Calculations were carried out with VASP at the PBE level for 7 antimony-doped crystals. The change in volume per atom, maximum gap near the Fermi level and distance to the site's neighbours obtained are listed below.

```
crystal     crystal structure                                                               defect  change in volume (%)  max. gap near the Fermi level (eV)  mean distance to neighbours (Å)
Ge3N4                   Fd-3m                                           Sb-doped, cell of 28 atoms                 4.113                                 1.0                             2.08
SiGe              zinc blende                                           Sb-doped, cell of 32 atoms                 1.419                                 0.5                             2.61
Cs2LiLuCl6              Fm-3m                                           Sb-doped, cell of 40 atoms                 0.728                                 3.7                             2.67
SrHgPBr                  Pmm2                                           Sb-doped, cell of 32 atoms                 1.232                                 0.7                             2.73
Ba2ZrSnO6               Fm-3m                                           Sb-doped, cell of 40 atoms                 0.995                                 1.7                             2.14
C                     diamond                                           Sb-doped, cell of 54 atoms                 6.185                                 3.5                             1.90
SiC                     I-4m2  Sb-doped, +0.5% biaxial strain in the (001) plane, cell of 32 atoms                 1.728                                 1.3                             2.09
```

A tendency is observed for the distance to the site's neighbours to be smaller where the change in volume per atom is larger. Sb-doped SiGe goes against this: its change in volume per atom is larger than that of Sb-doped Ba2ZrSnO6 (1.419 % against 0.995 %), yet its distance to the site's neighbours is larger (2.61 Å against 2.14 Å). Among the crystals listed, the change in volume per atom is largest for Sb-doped C, at 6.185 %, and smallest for Sb-doped Cs2LiLuCl6, at 0.728 %.